### Calculated band gaps of crystals that contain gallium

The following entries cover 15 crystals that contain gallium. Their band gaps are calculated values, obtained with revPBE+D3(BJ) in VASP 6.6.1. The geometries were taken from an earlier relaxation with PBEsol. The mean atomic mass is not a calculated result but follows directly from the formula.

```
crystal,mean atomic mass (u),band gap (eV)
Ga2SeS (Pmn2_1),63,1.48
GaInP2 (P3m1),62,0.77
GaInO3 (C2/m),47,1.80
AlGa2N3 (Pm),35,2.44
GaAlAs2 (Cm),62,1.12
AlGa4As5 (Imm2),68,0.76
GaAs (wurtzite),72,0.48
AlGa2InSe6 (R3),76,0.00
AlGa3P4 (I-42m),45,1.67
GaInN2 (P3m1),53,0.40
AlGa2InO6 (R3),38,2.79
GaP (R-3m),50,0.85
AlGa2InS6 (R3),47,1.13
Al2Ga5InP8 (I-4),48,1.68
GaAlN2 (P3m1),31,2.78
```

The band gap is largest for AlGa2InO6 and smallest for AlGa2InSe6, the two values being 2.79 eV and 0.00 eV. There is a general tendency for the band gap to be smaller in crystals with a higher mean atomic mass. One exception is Ga2SeS: its mean atomic mass of 63 u is higher than the 53 u of GaInN2, but its band gap, 1.48 eV, is larger than that of GaInN2, 0.40 eV. It should be borne in mind that calculations of this sort cannot establish whether all of these crystals can be made. Some exist only on paper.